**Table of computed elastic constant C12 and mean nearest-neighbour distance for crystals that contain calcium**

The table lists the elastic constant C12 and mean nearest-neighbour distance of 7 crystals that contain calcium. We calculate all values with r2SCAN in VASP 6.6.1.

```
crystal	structure	C12 (GPa)	mean nearest-neighbour distance (Å)
CaCd3	Cu3Au type	36	3.26
CaTa2O6	Fm-3m	84	2.06
CaCdO2	P4/mmm	90	2.38
CaSnO3	cubic perovskite	88	2.18
Ca6SiGeN2	Fm-3m	37	2.60
Ca2InAgSe4	I-42m	39	2.68
CaTl3	Cu3Au type	30	3.41
```

The elastic constant C12 and the mean nearest-neighbour distance run in opposite directions: where the elastic constant C12 is higher, the mean nearest-neighbour distance is usually smaller. The trend does not hold for CaCdO2 and CaTa2O6. Although the elastic constant C12 of CaCdO2 is higher (90 GPa against 84 GPa), its mean nearest-neighbour distance is larger (2.38 Å against 2.06 Å). The table spans mean nearest-neighbour distance values between 2.06 Å, for CaTa2O6, and 3.41 Å, for CaTl3.